### Crystals that contain cerium: formation energy, net spin moment per atom and degree of spin polarisation near the Fermi level

Below are the formation energy, net spin moment per atom and degree of spin polarisation near the Fermi level of 12 crystals that contain cerium. They were calculated, not measured. The method was PBE, and the program was VASP 6.6.1. The column of mean atomic mass was not calculated. It is derived from each formula.

```
crystal        structure  mean atomic mass (u)  formation energy (eV/atom)  net moment per atom (μB)  degree of spin polarisation (%)
CeTi2Ge2Sb          P4mm                  83.8                      -0.431                     0.173                            39.58
Ce3GaBr3           Pm-3m                 104.3                      -1.241                     0.477                            91.42
CeCuAgGe2          I-4m2                  91.4                      -0.408                     0.159                            76.55
Ce2Sb             I4/mmm                 134.0                      -0.749                     0.507                            54.77
Ce2BiO2           I4/mmm                 104.2                      -2.604                     0.248                            85.33
CeAsO             P4/nmm                  77.0                      -2.119                     0.209                            74.02
CeMgBiSb          P4/nmm                 123.8                      -0.582                     0.354                            83.06
CeTi2Si2Sb          P4mm                  69.0                      -0.408                     0.144                            35.70
CeY                 R-3m                 114.5                       0.097                     0.445                            40.01
CeAsS             P4/nmm                  82.4                      -1.564                     0.217                            82.24
LaCeAl2Si2          Imm2                  64.9                      -0.629                     0.155                            75.59
LiCeBi      half-Heusler                 118.7                      -0.422                     0.457                            79.72
```

Crystals with a larger net spin moment per atom mostly have a higher mean atomic mass as well. Ce3GaBr3 and CeMgBiSb go against this tendency. Ce3GaBr3 has the larger net spin moment per atom, 0.477 μB against 0.354 μB. Yet its mean atomic mass is lower, 104.3 u against 123.8 u. No crystal in the table exceeds the net spin moment per atom of Ce2Sb, which is 0.507 μB. None falls below that of CeTi2Si2Sb, which is 0.144 μB.